**Crystals of four elements: degree of spin polarisation near the Fermi level, maximum atomic spin moment and density of states near the Fermi level**

Listed here are 12 crystals of four elements with their degree of spin polarisation near the Fermi level, maximum atomic spin moment and density of states near the Fermi level, as calculated with MS2 in VASP. Before these calculations I relaxed the crystal structures with a different method, PBE.

```
crystal             degree of spin polarisation (%)  max. spin moment of an atom (μB)  DOS within 0.2 eV of the Fermi level (states/eV per atom)
Ca2FeMoBi4 (P-4m2)                              9.3                               2.5                                                       0.52
CoNiRu2Si4 (Pm)                                25.7                               0.6                                                       0.20
Sr2ZrRuO6 (C2/m)                              100.0                               1.4                                                       0.27
K2FeCuF6 (P4/mmm)                              21.6                               1.6                                                       0.26
ZrRuPb2O6 (C2/m)                               99.9                               1.4                                                       0.27
Y4MgScFe2 (R-3m)                               29.4                               2.7                                                       1.07
FeCoNi3Pt3 (P-4m2)                             40.4                               3.2                                                       0.50
ZrTiNbO6 (P3m1)                               100.0                               0.6                                                       0.44
FeCu2SnSe4 (I-42m)                             19.7                               3.3                                                       0.13
Co2Ni2SiGe (P3m1)                              14.4                               1.2                                                       0.48
MnGaNiSn (F-43m)                               43.0                               3.8                                                       0.37
CoNi2PtB2 (Fmm2)                                8.4                               1.3                                                       0.59
```

Between density of states near the Fermi level and degree of spin polarisation near the Fermi level there is no evident link in these data. The highest density of states near the Fermi level in the table belongs to Y4MgScFe2 (1.07 states/eV per atom), the lowest to FeCu2SnSe4 (0.13 states/eV per atom). I compared the 3 crystals that contain ruthenium with the remainder. Their mean density of states near the Fermi level is 0.25 states/eV per atom, that of the others 0.48 states/eV per atom.